In this exercise we look at 6 crystals of space group R3. Their Debye temperature and elastic constant C13 were calculated with GFN1-xTB, using tblite, and are listed in the table. One column is not a calculated result: the mean atomic mass, which is fixed by the formula.

```
crystal      elastic Debye temperature (K)  mean atomic mass (u)  C13 (GPa)
Co3RhSi4                               454                 49.01     138.39
Co3PdSi4                               415                 49.44     126.09
Co3IrSi4                               405                 60.17     129.25
Co6PdPtSi8                             390                 54.99     121.74
AlGa3O6                                330                 33.21      78.67
AlGa7Sb2As6                            273                 75.51      37.77
```

Looking at the Debye temperature column, the highest value belongs to Co3RhSi4 (454 K) and the lowest to AlGa7Sb2As6 (273 K). On the whole, the elastic constant C13 is higher where the Debye temperature is higher. The tendency does not hold for Co3PdSi4 and Co3IrSi4: Co3PdSi4 has the higher Debye temperature, 415 K against 405 K, but a lower elastic constant C13, 126.09 GPa against 129.25 GPa.